### Table of maximum shift of a host atom, density of states near the Fermi level and defect formation energy for point defects in crystals that contain antimony

Calculations with PBEsol in VASP 6.6.1 supplied the maximum shift of a host atom, density of states near the Fermi level and defect formation energy shown below for 9 point defects in crystals that contain antimony.

| crystal | crystal structure | defect | max. shift of a host atom (Å) | DOS within 0.4 eV of the Fermi level (states/eV per atom) | defect formation energy (eV) |
|---|---|---|---|---|---|
| Pb5Sb | R32 | Pb-on-Sb antisite, cell of 24 atoms | 0.04 | 0.546 | −0.007 |
| MgAgSb | I-4m2 | Mg vacancy, +1.2% biaxial strain in the (001) plane, cell of 23 atoms | 0.07 | 0.222 | 1.005 |
| Ga2InSb2As | P3m1 | Sb-on-As antisite, cell of 24 atoms | 0.17 | 0.085 | 0.073 |
| LaCuSb2 | P4/nmm | Cu-on-Sb antisite (4-fold site), cell of 32 atoms | 0.23 | 0.328 | 2.082 |
| SrCu2Sb2 | P4/nmm | Cu-on-Sb antisite (4-fold site), cell of 30 atoms | 0.25 | 0.280 | 0.707 |
| SnSb | rock salt | H interstitial, cell of 33 atoms | 0.26 | 0.452 | 0.831 |
| CdSnSb2 | R3m | Cd-on-Sb antisite (next to 3 Cd and 1 Sn), cell of 28 atoms | 0.53 | 0.230 | 0.868 |
| SbAs | R3m | C interstitial, cell of 33 atoms | 0.80 | 0.285 | 3.385 |
| Ga2SbAs | R3m | Sb interstitial, cell of 29 atoms | 1.43 | 0.130 | 2.861 |

In this table the largest maximum shift of a host atom belongs to the Sb interstitial in Ga2SbAs (1.43 Å) and the smallest to the Pb-on-Sb antisite in Pb5Sb (0.04 Å). As a rule, though not without exceptions, the crystals whose maximum shift of a host atom is larger also have the higher defect formation energy.

Compared with the Mg vacancy in MgAgSb, the Cu-on-Sb antisite in SrCu2Sb2 has the larger maximum shift of a host atom (0.25 Å against 0.07 Å) and yet the lower defect formation energy (0.707 eV against 1.005 eV). A further exception is found in the H interstitial in SnSb and the Cu-on-Sb antisite in LaCuSb2. Although the maximum shift of a host atom of the H interstitial in SnSb is larger, at 0.26 Å compared with 0.23 Å, its defect formation energy (0.831 eV) is lower than that of the Cu-on-Sb antisite in LaCuSb2 (2.082 eV). Averaged over the 3 crystals that contain arsenic, the maximum shift of a host atom is 0.80 Å. The remaining crystals average 0.23 Å. Defect energies are given for neutral defects, with atoms exchanged with the pure elements.